### Point defects in crystals that contain tantalum: calculated density of states near the Fermi level and defect formation energy

The table below lists the density of states near the Fermi level and defect formation energy of 8 point defects in crystals that contain tantalum. All values were calculated with PBE+D3(BJ) in VASP 6.6.1.

```json
[
  {"crystal": "Ta2PdS6", "crystal structure": "C2/m", "defect": "Pd-on-Ta antisite, cell of 27 atoms", "DOS within 0.4 eV of the Fermi level (states/eV per atom)": 0.203, "defect formation energy (eV)": 4.41},
  {"crystal": "Ta3NbSe8", "crystal structure": "P-6m2", "defect": "Se vacancy (site 4 of 4), cell of 35 atoms", "DOS within 0.4 eV of the Fermi level (states/eV per atom)": 0.510, "defect formation energy (eV)": 2.85},
  {"crystal": "TaSn2S6", "crystal structure": "P-3m1", "defect": "Sn-on-S antisite (site 1 of 3), cell of 36 atoms", "DOS within 0.4 eV of the Fermi level (states/eV per atom)": 0.283, "defect formation energy (eV)": 1.90},
  {"crystal": "TaMo3Se2S6", "crystal structure": "Imm2", "defect": "S vacancy (next to 3 Mo), cell of 23 atoms", "DOS within 0.4 eV of the Fermi level (states/eV per atom)": 0.308, "defect formation energy (eV)": 3.52},
  {"crystal": "TaVSe4", "crystal structure": "P-6m2", "defect": "V vacancy, cell of 23 atoms", "DOS within 0.4 eV of the Fermi level (states/eV per atom)": 0.681, "defect formation energy (eV)": 3.83},
  {"crystal": "TaMoSe2S2", "crystal structure": "P3m1", "defect": "S-on-Ta antisite, cell of 24 atoms", "DOS within 0.4 eV of the Fermi level (states/eV per atom)": 0.154, "defect formation energy (eV)": 4.25},
  {"crystal": "TaWSe2S2", "crystal structure": "P3m1", "defect": "W vacancy, cell of 23 atoms", "DOS within 0.4 eV of the Fermi level (states/eV per atom)": 0.633, "defect formation energy (eV)": 5.23},
  {"crystal": "Ta2Se", "crystal structure": "P4/nmm", "defect": "Se vacancy, cell of 23 atoms", "DOS within 0.4 eV of the Fermi level (states/eV per atom)": 0.551, "defect formation energy (eV)": 1.42}
]
```

No clear relation between the defect formation energy and the density of states near the Fermi level was evident in this table. For the rest of the table the mean density of states near the Fermi level was 0.581 states/eV per atom, whereas for the 5 crystals that contain sulfur it was 0.316 states/eV per atom. Only neutral defects were considered, and the pure elements served as the reservoir for exchanged atoms.